Calculations with PBEsol+D3 in SIESTA 5.4.2 provide the ionisation energy and band gap of the 7 films that contain fluorine compiled below.

| crystal | crystal structure | film | ionisation energy (eV) | band gap (eV) |
|---|---|---|---|---|
| Li4NF(001) | I4_1/a | 4.9 Å | 2.1 | 0.96 |
| Sn2IF3(110) | Cmcm | 4.1 Å | 5.7 | 2.90 |
| ZnF2(110) | rutile | 10.2 Å | 7.9 | 3.38 |
| CaCdF4(100) | Pmmn | 5.8 Å | 6.6 | 3.77 |
| BaIF(100) | P4/nmm | 9.2 Å | 5.0 | 4.25 |
| NaAsF6(001) | Fm-3m | 4.0 Å | 9.3 | 4.89 |
| MgF2(100) | rutile | 4.7 Å | 9.1 | 6.40 |

Crystals with a higher ionisation energy tend to have a larger band gap. The tendency does not hold for ZnF2(110) relative to BaIF(100): with 7.9 eV against 5.0 eV, ZnF2(110) has the higher ionisation energy, but its band gap of 3.38 eV is smaller than that of BaIF(100), 4.25 eV. With 6.40 eV, MgF2(100) shows the largest band gap of the crystals listed, whereas Li4NF(001) shows the smallest band gap, 0.96 eV.